### Computed values of maximum shift of a host atom, outward shift of the neighbours and maximum gap near the Fermi level for point defects in crystals that contain nitrogen

In the table that follows, 8 point defects in crystals that contain nitrogen are listed together with their maximum shift of a host atom, outward shift of the neighbours and maximum gap near the Fermi level, as calculated with LDA in GPAW.

| crystal | crystal structure | defect | max. shift of a host atom (Å) | mean outward shift of neighbours (Å) | max. gap near the Fermi level (eV) |
|---|---|---|---|---|---|
| Si5GeN8 | Pm | Si vacancy (site 4 of 5), cell of 27 atoms | 0.84 | 0.4 | 3.6 |
| Ge4SN4O | Cm | Ge vacancy (4-fold site), cell of 29 atoms | 0.25 | 0.0 | 2.0 |
| Si2GeN4 | Pm | N vacancy (site 4 of 8), cell of 27 atoms | 0.15 | −0.1 | 1.5 |
| Si2Ge3SnN8 | Pm | N vacancy (site 5 of 8), cell of 27 atoms | 0.07 | 0.0 | 1.3 |
| ZnSiN2 | P3m1 | Zn vacancy, cell of 35 atoms | 0.08 | 0.0 | 1.2 |
| Si3Ge3N8 | R3 | N vacancy (next to 2 Ge and 1 Si), cell of 27 atoms | 0.30 | −0.1 | 1.1 |
| SiGe5N8 | Pm | N vacancy (site 4 of 8), cell of 27 atoms | 0.18 | −0.1 | 0.6 |
| Al2PN | R3m | P vacancy, cell of 27 atoms | 0.36 | −0.2 | 0.4 |

- In general, a larger maximum gap near the Fermi level is accompanied by a larger outward shift of the neighbours, although the relation is not strict.
- Comparison of the N vacancy in Si2GeN4 with the Zn vacancy in ZnSiN2 shows a departure from this pattern. The maximum gap near the Fermi level of the N vacancy in Si2GeN4 is larger (1.5 eV compared with 1.2 eV), whereas its outward shift of the neighbours is smaller (−0.1 Å compared with 0.0 Å).
- Of all entries, the maximum gap near the Fermi level of the Si vacancy in Si5GeN8 is the largest, with 3.6 eV. The maximum gap near the Fermi level of the P vacancy in Al2PN is the smallest, with 0.4 eV.